# Point defects in crystals that contain titanium: outward shift of the neighbours and maximum shift of a host atom

Calculations with SevenNet-l3i5 in SevenNet 0.13.0 were carried out for 12 point defects in crystals that contain titanium, and the resulting outward shift of the neighbours and maximum shift of a host atom are tabulated below.

```
crystal,crystal structure,defect,mean outward shift of neighbours (Å),max. shift of a host atom (Å)
TiNb2Al9,C2/m,"Ti-on-Nb antisite, cell of 24 atoms",-0.01,0.029
Ti3Ir,Pm-3n,"Ir vacancy, cell of 31 atoms",0.01,0.013
Hf2TiVO8,P2/m,"O vacancy (next to 2 Hf and 1 Ti), cell of 23 atoms",0.15,0.223
Hf3TiC2N2,R3m,"Hf vacancy (site 1 of 3), cell of 31 atoms",0.10,0.121
HfTi2GeO8,C222,"O vacancy (next to 1 Hf and 2 Ti), cell of 35 atoms",0.09,0.351
ZrTi2N3,I4/mmm,"Ti vacancy, cell of 29 atoms",0.12,0.199
TiCuW,P3m1,"W-on-Ti antisite, cell of 27 atoms",0.01,0.096
TiCoNiSi6,P3m1,"Co-on-Ni antisite, cell of 36 atoms",-0.02,0.033
Mg2TiGeO6,R3,"Mg-on-Ge antisite, cell of 40 atoms",0.13,0.160
BaSr7Ti8O24,Pm-3m,"Sr vacancy (site 3 of 3), cell of 39 atoms",0.08,0.078
Ti3WO8,Cmmm,"O vacancy (site 2 of 3), cell of 23 atoms",0.25,0.271
ZrTiN2,P4/mmm,"N vacancy (next to 2 Ti and 4 Zr), cell of 31 atoms",0.00,0.009
```

An outward shift of the neighbours of 0.25 Å is calculated for the O vacancy in Ti3WO8, the largest value in the table. The smallest, -0.02 Å, belongs to the Co-on-Ni antisite in TiCoNiSi6. A tendency is seen for the maximum shift of a host atom to be larger in crystals whose outward shift of the neighbours is larger. The Mg-on-Ge antisite in Mg2TiGeO6 does not follow this tendency. Compared with the O vacancy in HfTi2GeO8, it has the larger outward shift of the neighbours (0.13 Å against 0.09 Å), but the smaller maximum shift of a host atom (0.160 Å against 0.351 Å). For the 5 crystals that contain oxygen, the outward shift of the neighbours averages 0.14 Å. The remaining crystals average 0.03 Å.